The work function and density of states near the Fermi level of 8 films with (100) faces follow. They were calculated with SIESTA 5.4.2, using AM05. The crystal structures were relaxed beforehand with a different method, r2SCAN.

```
crystal        crystal structure    film  work function (eV)  DOS within 0.2 eV of the Fermi level (states/eV per atom)
Cu5Pt(100)                  C2/m  10.5 Å               4.394                                                        0.4
ZrNiP2(100)               P4/nmm   5.4 Å               4.045                                                        0.6
AlAg8(100)                I4/mmm   8.5 Å               4.018                                                        0.3
TiWO4(100)                 I-4m2   3.9 Å               3.951                                                        0.4
LaPd2Sb2(100)             P4/nmm   9.3 Å               3.949                                                        0.6
In4CuAg(100)                I422   6.8 Å               3.927                                                        0.4
ZrHfN(100)                  Cmmm  11.2 Å               2.937                                                        0.7
Hf6CN5(100)                 C2/m  13.5 Å               1.969                                                        0.2
```

The largest work function belongs to Cu5Pt(100), at 4.394 eV. The smallest work function belongs to Hf6CN5(100), at 1.969 eV. Sorting by work function gives no clear order in the density of states near the Fermi level.